Below are the density, band gap and volume per atom of 6 crystals that contain sulfur. They were calculated with B1WC. The program was VASP. The mean atomic mass is fixed by the composition. It was not calculated.

```json
[
  {"crystal": "Sn2TeS3 (R-3m)", "density (g/cm³)": 5.051, "band gap (eV)": 0.792, "volume per atom (Å³)": 25.3, "mean atomic mass (u)": 77},
  {"crystal": "Sn4TeSeS6 (R3m)", "density (g/cm³)": 4.939, "band gap (eV)": 1.058, "volume per atom (Å³)": 24.5, "mean atomic mass (u)": 73},
  {"crystal": "Sr6Si2SO (C2/m)", "density (g/cm³)": 3.650, "band gap (eV)": 1.273, "volume per atom (Å³)": 28.7, "mean atomic mass (u)": 63},
  {"crystal": "AlCuS2 (Pmn2_1)", "density (g/cm³)": 3.533, "band gap (eV)": 1.361, "volume per atom (Å³)": 18.2, "mean atomic mass (u)": 39},
  {"crystal": "Sn2SeS3 (R-3m)", "density (g/cm³)": 4.823, "band gap (eV)": 1.629, "volume per atom (Å³)": 23.7, "mean atomic mass (u)": 69},
  {"crystal": "Mg3ZnTeSe2S (Amm2)", "density (g/cm³)": 3.703, "band gap (eV)": 1.803, "volume per atom (Å³)": 25.6, "mean atomic mass (u)": 57}
]
```

No crystal in the table has a band gap above that of Mg3ZnTeSe2S, which is 1.803 eV. None has a band gap below that of Sn2TeS3, which is 0.792 eV. In most cases, the crystal with the higher mean atomic mass has the smaller band gap.

Compare Sn2SeS3 with Sr6Si2SO. The mean atomic mass is higher for Sn2SeS3 (69 u against 63 u). The band gap is larger for Sn2SeS3 (1.629 eV against 1.273 eV). This runs against the tendency. Consider the 3 crystals that contain selenium. Their band gap has a mean of 1.497 eV. The other crystals have a mean band gap of 1.142 eV.